# Table of distance to the site's neighbours and change in volume per atom: point defects in crystals that contain lead

This table holds calculated distance to the site's neighbours and change in volume per atom for 10 point defects in crystals that contain lead. The method is r2SCAN, and the program is VASP.

| crystal | crystal structure | defect | mean distance to neighbours (Å) | change in volume (%) |
|---|---|---|---|---|
| Rh3Pb2S2 | R-3m | Cl-doped, cell of 28 atoms | 2.47 | 0.8 |
| SnPbTeS | R3m | Bi-doped, cell of 28 atoms | 3.17 | -0.3 |
| Si5GePb2 | Cmm2 | 25% Al | 2.47 | -3.3 |
| Ni3Pb2S2 | R-3m | Zn-doped, cell of 28 atoms | 2.24 | 1.9 |
| Pb3Se2S | I4/mmm | P-doped, cell of 30 atoms | 2.92 | -1.4 |
| PbAs2O6 | P-31m | Sn-doped, cell of 27 atoms | 2.06 | 0.2 |
| Pb5Te4Se | I4/mmm | 10% Sb | 3.17 | -0.5 |
| SnPb5Se6 | P2/m | In-doped, cell of 24 atoms | 2.98 | -1.4 |
| CdPbSe2 | P6_3mc | Al-doped, cell of 32 atoms | 2.42 | -0.2 |
| WPbO4 | P2_13 | V-doped, cell of 24 atoms | 1.72 | -3.5 |

The distance to the site's neighbours does not follow the change in volume per atom in any clear way. Change in volume per atom ranges from -3.5 % for V-doped WPbO4 to 1.9 % for Zn-doped Ni3Pb2S2.